Computed band gaps of crystals of space group Cm

We run PW91 calculations in SIESTA on 10 crystals of space group Cm and collect their band gaps in the table below. The geometry comes from another method: we relax each crystal structure with PBEsol before computing anything else. Unlike the other columns, the mean atomic mass follows from the formula rather than from the calculations. PW91 tends to give band gaps that are smaller than measured.

| crystal | mean atomic mass (u) | band gap (eV) |
|---|---|---|
| Ca2Ge2Te3Se3 | 84.5 | 0.00 |
| Na2Ag2Sb4Se7S | 83.4 | 0.00 |
| Al2GaIn2As5 | 72.8 | 0.70 |
| WMoSi3Ge | 72.8 | 0.00 |
| Hf2SiC3 | 70.2 | 0.00 |
| Y2ScGaN4 | 43.6 | 0.74 |
| SiGe3Sn2N8 | 42.5 | 1.12 |
| BaSrTi2O6 | 41.7 | 2.10 |
| Si7Sn | 39.4 | 0.17 |
| Si3GeC4 | 25.6 | 2.34 |

Compare SiGe3Sn2N8 and BaSrTi2O6. Their mean atomic mass is nearly equal (42.5 u and 41.7 u), while their band gap is clearly apart (1.12 eV and 2.10 eV). Mean atomic mass and band gap tend to pull in opposite directions here: a higher mean atomic mass usually comes with a smaller band gap. Y2ScGaN4 breaks this: its mean atomic mass is 43.6 u against 39.4 u for Si7Sn, so it has the higher mean atomic mass, yet its band gap of 0.74 eV is larger than the 0.17 eV of Si7Sn.